A table of 13 crystals that contain tantalum is given below, with the Young's modulus and Poisson's ratio of each. These quantities were computed with MACE-MPA-0, and MACE 0.3.16 was used for the calculations.

```
crystal    structure  Young's modulus (GPa)  Poisson's ratio
Ta4VCr2N7       C2/m                 166.56             0.38
TaAl2Co        I-4m2                 126.13             0.37
TaNb3N4         C2/m                 217.75             0.37
Ta5Co11         P4mm                 208.58             0.34
Ta4Nb2C2N         P1                 269.87             0.33
HfTiTaN3       P-3m1                 288.70             0.33
TaW2MoN4       P-3m1                 483.09             0.31
TaNb3Sb4        Pmm2                 176.54             0.30
TaFeO4        P2_1/c                 239.19             0.29
Ta2ZnCdO7       Imma                 209.92             0.27
TaC        rock salt                 541.22             0.27
HfTaWC3         Imm2                 501.72             0.26
Ta2V2CN3        C2/m                 342.63             0.26
```

- In general, the Poisson's ratio tends to be lower where the Young's modulus is higher. This is a tendency, not a strict rule.
- Not all crystals follow the trend, as HfTiTaN3 and Ta2ZnCdO7 show. The Young's modulus is higher for HfTiTaN3 (288.70 GPa versus 209.92 GPa), but the Poisson's ratio of HfTiTaN3, 0.33, is higher than that of Ta2ZnCdO7, 0.27.
- Another exception is seen when TaNb3N4 is compared with TaNb3Sb4. Although the Young's modulus of TaNb3N4 is higher (217.75 GPa versus 176.54 GPa), the Poisson's ratio of TaNb3N4 is higher, with 0.37 against 0.30.
- A mean Young's modulus of 413.86 GPa is found for the 4 crystals that contain carbon, and one of 235.16 GPa for all the others.
- The highest Young's modulus in the table is found for TaC (541.22 GPa), and the lowest Young's modulus for TaAl2Co (126.13 GPa).